# Table of crystals of space group Cmmm with volume per atom and density

Below are 10 crystals of space group Cmmm. The columns give their volume per atom and density. These values come from EAM calculations in LAMMPS 22 Jul 2025. Mean atomic mass is taken from the formula. It is not part of the computed results.

```
crystal	mean atomic mass (u)	volume per atom (Å³)	density (g/cm³)
CoW5	163.02	15.43	17.55
Al3Ni5	46.80	11.17	6.96
Fe5Co4Ni	57.36	11.40	8.35
TiAl2	33.94	16.61	3.39
Fe4Ni3Pt	74.32	11.46	10.77
Al14NiPt	39.47	15.89	4.12
W3Mo	161.87	15.84	16.96
NiCu5	62.74	11.69	8.92
AuPd3	129.06	15.28	14.03
Al3Cu	36.12	15.51	3.87
```

The order by density and the order by mean atomic mass are identical. Every crystal keeps its place. Split the table by whether the crystals contain aluminium. The 4 that do have a mean density of 4.58 g/cm³. The rest have 12.76 g/cm³.